The table below lists the ionisation energy, band gap and electron affinity of 13 sheets that contain sulfur, calculated with HSE06@PBE in GPAW. Before these calculations, the structures had been relaxed with a different method, r2SCAN+D3(BJ).

```json
[
  {"crystal": "Bi2S3", "form": "parallel, S over S", "ionisation energy (eV)": 6.68, "band gap (eV)": 1.595, "electron affinity (eV)": 5.085},
  {"crystal": "Bi2S2O", "form": "single layer", "ionisation energy (eV)": 5.20, "band gap (eV)": 1.284, "electron affinity (eV)": 3.921},
  {"crystal": "GeSnS4", "form": "2 layers", "ionisation energy (eV)": 6.53, "band gap (eV)": 2.248, "electron affinity (eV)": 4.280},
  {"crystal": "PtSn2S6", "form": "single layer", "ionisation energy (eV)": 6.93, "band gap (eV)": 2.319, "electron affinity (eV)": 4.606},
  {"crystal": "Bi2Te2S", "form": "parallel, Te over Te", "ionisation energy (eV)": 5.54, "band gap (eV)": 1.211, "electron affinity (eV)": 4.329},
  {"crystal": "ZrS2", "form": "4 layers", "ionisation energy (eV)": 6.91, "band gap (eV)": 2.027, "electron affinity (eV)": 4.886},
  {"crystal": "Zr3Se2S4", "form": "single layer", "ionisation energy (eV)": 6.64, "band gap (eV)": 1.921, "electron affinity (eV)": 4.722},
  {"crystal": "W2SeS3", "form": "single layer", "ionisation energy (eV)": 5.71, "band gap (eV)": 2.295, "electron affinity (eV)": 3.411},
  {"crystal": "ZrSn3S8", "form": "single layer", "ionisation energy (eV)": 7.25, "band gap (eV)": 1.806, "electron affinity (eV)": 5.446},
  {"crystal": "W2MoS6", "form": "single layer", "ionisation energy (eV)": 5.97, "band gap (eV)": 2.215, "electron affinity (eV)": 3.752},
  {"crystal": "WS2", "form": "3 layers", "ionisation energy (eV)": 5.38, "band gap (eV)": 1.765, "electron affinity (eV)": 3.631},
  {"crystal": "WS3", "form": "single layer", "ionisation energy (eV)": 5.92, "band gap (eV)": 1.635, "electron affinity (eV)": 4.289},
  {"crystal": "InS", "form": "2 layers", "ionisation energy (eV)": 6.59, "band gap (eV)": 2.178, "electron affinity (eV)": 4.410}
]
```

Where the ionisation energy is higher, the electron affinity is usually larger too. Not every pair follows this. For W2SeS3 and Bi2S2O the ionisation energy is 5.71 eV and 5.20 eV, and the electron affinity is 3.411 eV and 3.921 eV, so W2SeS3 has the higher ionisation energy but the smaller electron affinity. ZrSn3S8 has the largest electron affinity, 5.446 eV, and W2SeS3 the smallest, 3.411 eV.